Take 17 crystals that contain carbon. Their density, elastic constant C13 and minimum optical phonon frequency were worked out with PET-OMAD-S in UPET 0.3.1, and that is what the table shows.

| crystal | structure | density (g/cm³) | C13 (GPa) | min. optical phonon at Γ (cm⁻¹) |
|---|---|---|---|---|
| VWCO | P3m1 | 9.55 | 246.7 | 66.35 |
| TaNbC2 | R-3m | 11.25 | 220.2 | 97.67 |
| Ta2SiC | R-3m | 12.15 | 181.0 | 108.88 |
| TaVSiC | R3m | 9.02 | 157.6 | 137.95 |
| TaNb4CN4 | P3m1 | 9.56 | 157.3 | 87.18 |
| TiTaWC3 | I4mm | 11.96 | 137.3 | 103.72 |
| Ta4NbC5 | I4/mmm | 13.29 | 133.2 | 76.81 |
| TiTaSiC | R3m | 8.45 | 130.1 | 148.91 |
| HfTa3C4 | I4/mmm | 14.25 | 116.3 | 113.73 |
| Ti3V3Al2C4 | P3m1 | 4.81 | 101.0 | 79.45 |
| CaZnC2O6 | R-3 | 3.51 | 66.2 | 121.64 |
| GeSn2C | R3m | 6.19 | 49.0 | 60.54 |
| ScB2C2 | P4/mbm | 3.39 | 27.8 | 167.55 |
| GeSn4C5 | R3m | 6.49 | 25.7 | 15.89 |
| Si3Sn2C3 | R3m | 4.87 | 19.2 | 28.61 |
| CsTi2PC | P4mm | 3.79 | 18.3 | 57.92 |
| Si3SnPbC3 | P3m1 | 5.91 | 16.2 | 24.09 |

The density and the elastic constant C13 go the same way on the whole, in that the higher the one, the higher the other, as a rule rather than without fail. An exception is HfTa3C4: its density is higher than that of VWCO (14.25 g/cm³ against 9.55 g/cm³), yet its elastic constant C13 is lower (116.3 GPa against 246.7 GPa).

The 4 crystals that contain tin have a mean elastic constant C13 of 27.5 GPa, while the others average 130.2 GPa. Of all the crystals here, the elastic constant C13 is highest for VWCO (246.7 GPa) and lowest for Si3SnPbC3 (16.2 GPa). Keep in mind that the calculations say nothing about whether each crystal can be made, and some of these exist only on paper.